# Results for crystals that contain oxygen: density of states near the Fermi level, band gap and formation energy

For 7 crystals that contain oxygen, the density of states near the Fermi level, band gap and formation energy were calculated with revTPSS using VASP. The results are collected in the following table.

| crystal | structure | DOS within 0.2 eV of the Fermi level (states/eV per atom) | band gap (eV) | formation energy (eV/atom) |
|---|---|---|---|---|
| RuO2 | rutile | 0.548 | 0.0 | -0.9648 |
| ScInO3 | cubic perovskite | 0.458 | 0.0 | -1.7968 |
| K2TaBiO6 | P4/mmm | 0.246 | 0.0 | -1.8372 |
| AlInO3 | cubic perovskite | 0.219 | 0.0 | -1.9486 |
| BaBiO3 | cubic perovskite | 0.161 | 0.0 | -1.8911 |
| BaBiO3 | Fm-3m | 0.104 | 0.0 | -1.8913 |
| BaBiO3 | C2/m | 0.048 | 0.0 | -1.9136 |

In general, the formation energy is higher where the density of states near the Fermi level is higher, with some exceptions. One departure from the trend concerns AlInO3 and BaBiO3 (Fm-3m). With a density of states near the Fermi level of 0.219 states/eV per atom, AlInO3 lies above BaBiO3 (Fm-3m) at 0.104 states/eV per atom, but its formation energy, -1.9486 eV/atom, is lower than that of BaBiO3 (Fm-3m), -1.8913 eV/atom. Among the crystals in the table, 4 contain bismuth. Their mean formation energy is -1.8833 eV/atom, while that of the rest is -1.5701 eV/atom.